## Calculated band gap, electron affinity and ionisation energy for films that contain gallium

Calculated with LDA in Quantum ESPRESSO 7.5, the band gap, electron affinity and ionisation energy of 10 films that contain gallium are collected in the table below.

\begin{tabular}{lrrrrr}
\hline
crystal & crystal structure & film & band gap (eV) & electron affinity (eV) & ionisation energy (eV) \\
\hline
Ga2SbP(11-20) & – & 8 Å, Sb at the surface & 0.8 & 4.25 & 5.045 \\
Ga2In3As2P3(010) & Imm2 & 8.1 Å & 0.9 & 4.29 & 5.162 \\
GaInAsN(11-20) & R3m & 5.6 Å & 0.2 & 4.96 & 5.197 \\
GaInAsP(11-20) & R3m & 8.1 Å & 1.1 & 4.18 & 5.293 \\
GaAlP2(100) & P-4m2 & 9.6 Å & 0.8 & 4.83 & 5.650 \\
GaInN2(11-20) & P3m1 & 8.3 Å & 0.8 & 4.90 & 5.678 \\
GaN(110) & – & 8 Å, Ga at the surface & 1.6 & 4.41 & 6.026 \\
LiGaO2(11-20) & R-3m & 8.7 Å & 2.7 & 3.51 & 6.235 \\
AlGaO3(001) & C2/m & 16.5 Å & 1.7 & 5.45 & 7.117 \\
Ga2O3(100) & C2/m & 5.9 Å & 2.4 & 4.97 & 7.327 \\
\hline
\end{tabular}

At 2.7 eV, the band gap of LiGaO2(11-20) is the largest in the set, and at 0.2 eV, that of GaInAsN(11-20) is the smallest. In most pairs, the crystal with the larger band gap also has the higher ionisation energy. Ga2SbP(11-20) and GaInAsN(11-20) run against this tendency: Ga2SbP(11-20) has the larger band gap (0.8 eV against 0.2 eV), yet its ionisation energy is lower, 5.045 eV against 5.197 eV. Ga2In3As2P3(010) and GaAlP2(100) form a further exception. The band gap of Ga2In3As2P3(010), 0.9 eV, is larger than the 0.8 eV of GaAlP2(100), but its ionisation energy, 5.162 eV, is lower than the 5.650 eV of GaAlP2(100). A mean band gap of 2.3 eV holds for the 3 crystals that contain oxygen. The remaining ones average 0.9 eV.